Data set: crystals of two elements and their maximum zone-centre phonon frequency without LO shift and Fermi velocity

The maximum zone-centre phonon frequency without LO shift and Fermi velocity of 12 crystals of two elements are given below. These values come from calculations with LDA in the unnamed code.

| crystal | structure | max. phonon at Γ, no LO shift (cm⁻¹) | mean Fermi velocity (×10⁵ m/s) |
|---|---|---|---|
| FeN | zinc blende | 668.13 | 3.77 |
| VC | rock salt | 584.76 | 4.89 |
| FeP | zinc blende | 472.95 | 4.07 |
| FeAs | zinc blende | 345.92 | 3.58 |
| TiCu | R-3m | 259.18 | 3.56 |
| MnFe | CsCl type | 242.55 | 3.02 |
| Ru2W | P-3m1 | 216.81 | 3.92 |
| YGe | Cmcm | 216.37 | 4.62 |
| ThRh3 | Cu3Au type | 184.43 | 4.69 |
| TiPt3 | Cu3Au type | 182.14 | 2.60 |
| PtTe2 | CdI2 type | 173.21 | 5.87 |
| TaPt3 | Cu3Au type | 165.56 | 2.62 |

The highest Fermi velocity in the table belongs to PtTe2, at 5.87 ×10⁵ m/s. The lowest belongs to TiPt3, at 2.60 ×10⁵ m/s. Plotting the maximum zone-centre phonon frequency without LO shift against the Fermi velocity would give a scattered picture. In this table the two show no clear connection. In the series FeN 3.77 ×10⁵ m/s, FeP 4.07 ×10⁵ m/s, FeAs 3.58 ×10⁵ m/s, one element steps down its group in the periodic table. The Fermi velocity changes direction along the way.